**Point defects in crystals that contain sulfur: calculated distance to the site's neighbours and change in volume per atom**

The distance to the site's neighbours and change in volume per atom of 11 point defects in crystals that contain sulfur were determined by MACE-MPA-0 calculations in MACE and are presented below.

| crystal | crystal structure | defect | mean distance to neighbours (Å) | change in volume (%) |
|---|---|---|---|---|
| Ga2CS | P3m1 | Zn-doped, +2% biaxial strain in the (0001) plane, cell of 36 atoms | 2.21 | -0.03 |
| Zn3Hg3Te2Se3S | P31m | B-doped, cell of 36 atoms | 2.22 | -1.99 |
| Cu2SiS3 | Cc | 12.5% V | 2.28 | 0.72 |
| HgS | zinc blende | Pt-doped, cell of 32 atoms | 2.36 | -1.57 |
| CdHgS2 | Pna2_1 | P-doped, cell of 32 atoms | 2.48 | 0.11 |
| Cd2SeS | P3m1 | 25% Ga | 2.53 | -2.30 |
| Mg2CdSe2S | Cmc2_1 | 8.33% As | 2.56 | 0.72 |
| HfSnS4 | Imma | P-doped, cell of 24 atoms | 2.58 | 0.34 |
| MgS | P6_3mc | 3.12% Sb | 2.69 | 1.57 |
| Mg3Se2S | P3m1 | Sb-doped, cell of 24 atoms | 2.72 | 4.35 |
| Ga2S3 | P6_1 | Pb-doped, cell of 30 atoms | 2.73 | 4.73 |

The largest distance to the site's neighbours in the table, 2.73 Å, belongs to Pb-doped Ga2S3, and the smallest, 2.21 Å, to Zn-doped Ga2CS. A larger distance to the site's neighbours is, for the most part, accompanied by a larger change in volume per atom. One departure from the trend concerns Cd2SeS with 25% Ga and Zn-doped Ga2CS: the distance to the site's neighbours of Cd2SeS with 25% Ga is larger (2.53 Å versus 2.21 Å), yet its change in volume per atom (-2.30 %) is smaller than that of Zn-doped Ga2CS (-0.03 %). Likewise, P-doped CdHgS2 does not follow the trend when compared with Cu2SiS3 with 12.5% V: its distance to the site's neighbours is larger (2.48 Å against 2.28 Å), whereas its change in volume per atom, at 0.11 %, is smaller than the 0.72 % of Cu2SiS3 with 12.5% V. Crystals that contain magnesium, 3 in number, show a mean distance to the site's neighbours of 2.66 Å, whereas the others show a mean of 2.42 Å.